# Crystals that contain silicon: calculated minimum direct gap, volume per atom and density

We calculated the minimum direct gap, volume per atom and density of 7 crystals that contain silicon with PBEsol in CP2K 2026.2. The table gives the values.

| crystal | structure | minimum direct gap (eV) | volume per atom (Å³) | density (g/cm³) |
|---|---|---|---|---|
| ZrSi2O6 | C2 | 5.3 | 15.46 | 2.90 |
| SnSiO4 | F222 | 2.5 | 17.41 | 3.35 |
| HfSi2O6 | C2 | 5.3 | 15.15 | 4.03 |
| SiGeO4 | P2_1/c | 2.5 | 8.80 | 5.18 |
| Hf2SiPbO8 | I-4m2 | 2.0 | 12.30 | 8.10 |
| Ti2Pt2SiGe | P-4m2 | 0.9 | 17.12 | 9.49 |
| OsSi | P2_13 | 0.6 | 13.37 | 13.55 |

The minimum direct gap and the density mostly ran in opposite directions: crystals with a larger minimum direct gap generally showed a lower density. HfSi2O6 did not follow this tendency. Its minimum direct gap was larger than that of SnSiO4 (5.3 eV against 2.5 eV), yet its density was higher, at 4.03 g/cm³ against 3.35 g/cm³.